Screening results: elastic constant C11, shear modulus and lattice parameter a for crystals of space group Fm-3m

Here are 7 crystals of space group Fm-3m with their elastic constant C11, shear modulus and lattice parameter a. Every value was computed with SevenNet-0+D3(BJ), and the runs were done in SevenNet.

\begin{tabular}{lrrr}
\hline
crystal & C11 (GPa) & shear modulus (GPa) & a (Å) \\
\hline
NaScTi2O6 & 388.8 & 95.20 & 7.63 \\
NaCeTi2O6 & 347.4 & 93.34 & 7.73 \\
NaTi2BiO6 & 329.9 & 85.08 & 7.73 \\
BaSrZr2O6 & 314.3 & 90.40 & 8.41 \\
Ba2TiPbO6 & 217.1 & 74.06 & 8.31 \\
NaLi7F8 & 107.3 & 39.71 & 8.20 \\
K2PdF6 & 36.8 & 10.26 & 8.30 \\
\hline
\end{tabular}

There is a general tendency for a higher shear modulus to come with a higher elastic constant C11, with some exceptions. An exception to this trend shows up with NaTi2BiO6 and BaSrZr2O6. Although NaTi2BiO6 has the higher elastic constant C11 of the two (329.9 GPa against 314.3 GPa), its shear modulus is lower, at 85.08 GPa against 90.40 GPa. Splitting the table helps here: crystals that contain titanium (4 of them) average 320.8 GPa in elastic constant C11, the remaining ones 152.8 GPa.